This table collects calculated mean nearest-neighbour distance, formation energy and band gap for 15 crystals of space group R-3, obtained with PW91 in VASP 6.6.1. The mean atomic mass is given by the composition and needs no calculation.

| crystal | mean atomic mass (u) | mean nearest-neighbour distance (Å) | formation energy (eV/atom) | band gap (eV) |
|---|---|---|---|---|
| FeCu5Sn6 | 90 | 2.592 | 0.0075 | 0.000 |
| Cu5AgSn6 | 95 | 2.635 | -0.0059 | 0.000 |
| CoCu5Sn6 | 91 | 2.573 | -0.0358 | 0.000 |
| NiCu5Sn6 | 91 | 2.595 | -0.0705 | 0.000 |
| SnPbB2O6 | 44 | 1.576 | -2.0784 | 3.124 |
| ZnWF6 | 45 | 1.994 | -2.2614 | 0.000 |
| MnWF6 | 44 | 1.998 | -2.3699 | 0.000 |
| MgSnB2O6 | 26 | 1.531 | -2.4009 | 3.626 |
| Ba2LaRuO6 | 61 | 2.182 | -2.4630 | 0.170 |
| Sr2LaRuO6 | 51 | 2.130 | -2.4669 | 0.262 |
| BaSnB2O6 | 37 | 1.590 | -2.5016 | 3.607 |
| SrSnB2O6 | 32 | 1.573 | -2.5133 | 3.634 |
| CaSnB2O6 | 28 | 1.557 | -2.5223 | 3.729 |
| LiNbF6 | 27 | 1.934 | -3.2102 | 5.301 |
| ScGaF6 | 29 | 1.931 | -3.3207 | 6.309 |

- Most crystals with a higher mean atomic mass also show a larger mean nearest-neighbour distance.
- The tendency does not hold for SnPbB2O6 and LiNbF6. Although SnPbB2O6 has a higher mean atomic mass, 44 u against 27 u, its mean nearest-neighbour distance of 1.576 Å is smaller than the 1.934 Å of LiNbF6.
- The series MgSnB2O6 1.531 Å, CaSnB2O6 1.557 Å, SrSnB2O6 1.573 Å, BaSnB2O6 1.590 Å shows a mean nearest-neighbour distance that rises with every step down the group.